**Mean nearest-neighbour distance and band gap of selected crystals that contain strontium**

Using Quantum ESPRESSO at the PBE level, the mean nearest-neighbour distance and band gap were obtained for 11 crystals that contain strontium. They are listed below. As is usual for PBE, the band gaps here are likely to be smaller than measured ones.

```
crystal             mean nearest-neighbour distance (Å)  band gap (eV)
Sr2LaNbO6 (P4/mmm)                                2.270          0.000
Sr2ZnWO6 (P2_1/c)                                 2.077          3.143
SrH2 (Pnma)                                       2.475          3.136
Sr2Ni2O5 (P4/mmm)                                 2.025          0.000
BaSrF4 (Fd-3m)                                    2.585          6.424
SrIn2SbP (P6_3mc)                                 2.860          0.242
SrMg2FeH8 (P-3m1)                                 1.776          1.689
Sr4PdO6 (R-3c)                                    2.264          1.558
Sr2Fe2O5 (P4/mmm)                                 2.043          0.000
SrTiO3 (P6_3/mmc)                                 2.099          1.827
Sr4Bi3 (I-43d)                                    3.416          0.000
```

The band gap and the mean nearest-neighbour distance appear unrelated for these crystals. The largest mean nearest-neighbour distance belongs to Sr4Bi3 (3.416 Å) and the smallest to SrMg2FeH8 (1.776 Å).